Volume per atom and transverse speed of sound across a set of crystals that contain tellurium

Using UPET at the PET-OMat-S+D3(BJ) level, we computed the volume per atom and transverse speed of sound of 11 crystals that contain tellurium. The table collects these results.

```
crystal         structure  volume per atom (Å³)  transverse speed of sound (km/s)
ZnBeTeSe             P3m1                 22.19                             2.460
Zn4Te2SeS           P-42m                 24.50                             2.147
Mg3TeSe2            I-4m2                 28.10                             1.915
In2CuAsTe2          I-4m2                 29.38                             1.838
Mg4Te3S                Cm                 29.88                             1.836
AlGaCuAgTe4           I-4                 28.49                             1.759
Cd6TeSe2S3           P31m                 27.83                             1.613
Mg3Zn2CdHg2Te8         C2                 32.40                             1.595
MgZnCd3Te5            R3m                 33.02                             1.516
LiInTe2               R3m                 31.67                             1.384
TlAgHg2Te4          I-42m                 34.97                             1.313
```

In most cases, the crystal with the higher transverse speed of sound has the smaller volume per atom. Compare In2CuAsTe2 with Cd6TeSe2S3. Although In2CuAsTe2 has the higher transverse speed of sound of the two (1.838 km/s against 1.613 km/s), its volume per atom of 29.38 Å³ is larger than the 27.83 Å³ of Cd6TeSe2S3. The transverse speed of sound is highest for ZnBeTeSe, at 2.460 km/s, and lowest for TlAgHg2Te4, at 1.313 km/s. Among the crystals that contain selenium, 4 in number, the transverse speed of sound averages 2.034 km/s. The other crystals average 1.606 km/s.